## Computed minimum direct gap, electron affinity and ionisation energy for films with (0001) faces

We calculated the minimum direct gap, electron affinity and ionisation energy of 9 films with (0001) faces with PBE+D3, using GPAW, and collected the results in the table. The crystal structures were relaxed beforehand with another method, PBE.

```
crystal,crystal structure,film,minimum direct gap (eV),electron affinity (eV),ionisation energy (eV)
K3P(0001),P6_3/mmc,5.1 Å,0.4,1.8,2.08
Ge3N4(0001),–,"8 Å, N at the surface",0.6,5.1,5.77
Ge15Sb2N18(0001),–,"8 Å, Sb at the surface",0.7,4.2,4.92
Ge15P2N18(0001),–,"8 Å, P at the surface",0.9,4.6,5.55
Ge15As2N18(0001),–,"8 Å, As at the surface",0.9,4.5,5.32
In2O3(0001),R-3c,4.9 Å,1.1,4.5,5.63
Si3N4(0001),P6_3/m,5.9 Å,2.2,3.7,5.93
Al2O3(0001),R-3c,4.4 Å,3.4,2.2,5.56
AlGaO3(0001),R-3,8.9 Å,3.5,3.2,6.62
```

Where the minimum direct gap is larger, the ionisation energy is usually higher too. Not every pair follows this. For Ge15P2N18(0001) and Ge3N4(0001) the minimum direct gap is 0.9 eV and 0.6 eV, and the ionisation energy is 5.55 eV and 5.77 eV, so Ge15P2N18(0001) has the larger minimum direct gap but the lower ionisation energy. Start with the extremes: the ionisation energy is highest for AlGaO3(0001), at 6.62 eV, and lowest for K3P(0001), at 2.08 eV.